## Computed maximum atomic spin moment and density of states near the Fermi level: point defects in crystals that contain iron

PBEsol calculations in GPAW give the maximum atomic spin moment and density of states near the Fermi level shown below for 10 point defects in crystals that contain iron. These calculations use structures relaxed with r2SCAN.

| crystal | crystal structure | defect | max. spin moment of an atom (μB) | DOS within 0.4 eV of the Fermi level (states/eV per atom) |
|---|---|---|---|---|
| FeCo2Ge | Heusler | Ga-doped, cell of 32 atoms | 2.7 | 1.120 |
| Fe11Si5 | Pm-3m | 20% Sb | 2.7 | 0.934 |
| Fe5SiB2 | I4/mcm | Al-doped, cell of 32 atoms | 2.1 | 0.898 |
| Fe3Ge | Cu3Au type | Ga-doped, cell of 32 atoms | 2.2 | 0.925 |
| FeCo | CsCl type | Bi-doped, cell of 32 atoms | 2.7 | 0.974 |
| Fe2B | I4/mcm | Al-doped, cell of 24 atoms | 2.0 | 0.848 |
| AlFe3 | Fm-3m | Ge-doped, cell of 32 atoms | 2.4 | 1.013 |
| Fe | fcc | 6.25% Co | 2.4 | 1.529 |
| Sr2FeClO3 | P4/nmm | 16.7% N | 3.5 | 0.384 |
| GaFe3 | Cu3Au type | Sn-doped, cell of 32 atoms | 2.3 | 0.654 |

Here the maximum atomic spin moment and the density of states near the Fermi level are not clearly related. Of all entries, Fe with 6.25% Co has the highest density of states near the Fermi level, at 1.529 states/eV per atom, and Sr2FeClO3 with 16.7% N the lowest, at 0.384 states/eV per atom.